The volume per atom and entropy at 298 K reported here for 7 crystals that contain titanium are calculated values. I obtained them with LDA, as implemented in VASP, and list them in the table.

```
crystal  structure  volume per atom (Å³)  entropy at 298 K (J/(K·mol of atoms))
TiH2        I4/mmm                  6.81                                      9
HfTiH4      P4/mmm                  7.58                                     11
MgTiB4        Pmmm                  8.63                                     10
TiAlN2      P4/mmm                  8.74                                     13
TiN      rock salt                  9.11                                     14
TiNbRu2    Heusler                 14.54                                     32
TiNbMo2    Heusler                 15.46                                     30
```

The entropy at 298 K ranges from 9 J/(K·mol of atoms) for TiH2 to 32 J/(K·mol of atoms) for TiNbRu2. Crystals with a larger volume per atom tend to have a higher entropy at 298 K as well, although the trend is not strict. The trend breaks down for MgTiB4 relative to HfTiH4. Its volume per atom is larger, at 8.63 Å³ against 7.58 Å³, but its entropy at 298 K is lower, at 10 J/(K·mol of atoms) against 11 J/(K·mol of atoms).